The bulk modulus, net spin moment per atom and elastic constant C44 listed here for 12 crystals of space group P-3m1 are calculated values (PBE, the unnamed code).

| crystal | bulk modulus (GPa) | net moment per atom (μB) | C44 (GPa) |
|---|---|---|---|
| Ba3ZrRu2O9 | 160 | 0.27 | 98 |
| Mn2NiO3 | 161 | 0.00 | 46 |
| Fe3Co2Ni | 184 | 2.09 | 43 |
| Cs4PtIrF12 | 16 | 0.06 | 5 |
| Mn2Pd | 94 | 2.49 | 45 |
| Zn2NiO3 | 173 | 0.00 | 59 |
| Eu3Te2S | 38 | 3.50 | 38 |
| Fe2Ni9Pt | 200 | 0.98 | 78 |
| Cs4PtRhF12 | 15 | 0.06 | 5 |
| Mn3CdTe4 | 49 | 1.61 | 12 |
| BaEuSi4 | 56 | 1.15 | 52 |
| NiCu3Pt2 | 187 | 0.04 | 52 |

A higher bulk modulus generally goes with a higher elastic constant C44 here, though not in every case. An exception: Fe3Co2Ni has a higher bulk modulus than BaEuSi4 (184 GPa against 56 GPa), yet its elastic constant C44 is lower (43 GPa against 52 GPa). Close in bulk modulus (160 GPa, 161 GPa), Ba3ZrRu2O9 and Mn2NiO3 are clearly apart in elastic constant C44 (98 GPa, 46 GPa). If the table is split, the 3 crystals that contain oxygen come to a mean elastic constant C44 of 68 GPa, the rest to 37 GPa.